Calculated Poisson's ratio, volume per atom and Young's modulus of crystals that contain niobium

For 10 crystals that contain niobium I have computed the Poisson's ratio, volume per atom and Young's modulus with r2SCAN, using the unnamed plane-wave code. The results are collected in the table below.

\begin{tabular}{lrrr}
\hline
crystal & Poisson's ratio & volume per atom (Å³) & Young's modulus (GPa) \\
\hline
Mg2NbO3 (P-3m1) & 0.2316 & 9.711 & 329.39 \\
Ta5Nb3N8 (Amm2) & 0.2328 & 10.619 & 559.60 \\
TaNbN2 (Pc) & 0.2012 & 10.821 & 618.31 \\
SrNb2PbO6 (Fm-3m) & 0.3549 & 13.266 & 167.73 \\
NbCu2Ir (P4/mmm) & 0.3930 & 13.955 & 133.80 \\
LaNbO4 (C2/c) & 0.3312 & 13.987 & 102.95 \\
NbRu4Mo (C2/m) & 0.3622 & 14.815 & 225.92 \\
NbZn3 (Cu3Au type) & 0.2534 & 14.841 & 202.05 \\
Ta4NbP5 (P-6m2) & 0.2437 & 15.837 & 317.77 \\
Ti2NbAl5 (P4/mmm) & 0.2198 & 15.938 & 209.51 \\
\hline
\end{tabular}

I find that Young's modulus and Poisson's ratio tend to move in opposite directions: where the Young's modulus is higher, the Poisson's ratio is usually lower. Consider Ta5Nb3N8 and Ti2NbAl5. The Young's modulus is 559.60 GPa for Ta5Nb3N8 and 209.51 GPa for Ti2NbAl5, so Ta5Nb3N8 has the higher Young's modulus. Its Poisson's ratio, however, is higher: 0.2328, as against 0.2198. Of the crystals in the table, NbCu2Ir has the highest Poisson's ratio, 0.3930, and TaNbN2 the lowest, 0.2012.